Films with (001) faces: ionisation energy, electron affinity and minimum direct gap

Calculated ionisation energy, electron affinity and minimum direct gap for 7 films with (001) faces follow. Method: LDA, program: SIESTA 5.4.2. All structures were relaxed with PBE before these calculations.

| crystal | crystal structure | film | ionisation energy (eV) | electron affinity (eV) | minimum direct gap (eV) |
|---|---|---|---|---|---|
| SrMoO4(001) | I4_1/a | 6.1 Å | 7.085 | 3.4 | 3.66 |
| HfGeO4(001) | I4_1/a | 5.3 Å | 7.581 | 4.5 | 3.42 |
| Al4SiO8(001) | C2/m | 22.3 Å | 6.879 | 4.4 | 2.47 |
| Nb3N5(001) | Cmcm | 10.3 Å | 4.939 | 4.1 | 0.89 |
| ScInN2(001) | – | 9 Å, In at the surface | 4.335 | 4.0 | 0.50 |
| OsS2(001) | Pa-3 | 11.3 Å | 5.208 | 4.9 | 0.33 |
| Na2InCuP2(001) | – | 7 Å, Na at the surface | 2.134 | 2.0 | 0.17 |

The table shows a tendency for ionisation energy to follow minimum direct gap. Crystals with a larger minimum direct gap mostly have a higher ionisation energy. SrMoO4(001) and HfGeO4(001) break the pattern. Minimum direct gap: 3.66 eV for SrMoO4(001), 3.42 eV for HfGeO4(001). Ionisation energy: 7.085 eV for SrMoO4(001), 7.581 eV for HfGeO4(001), so the ionisation energy of SrMoO4(001) is lower.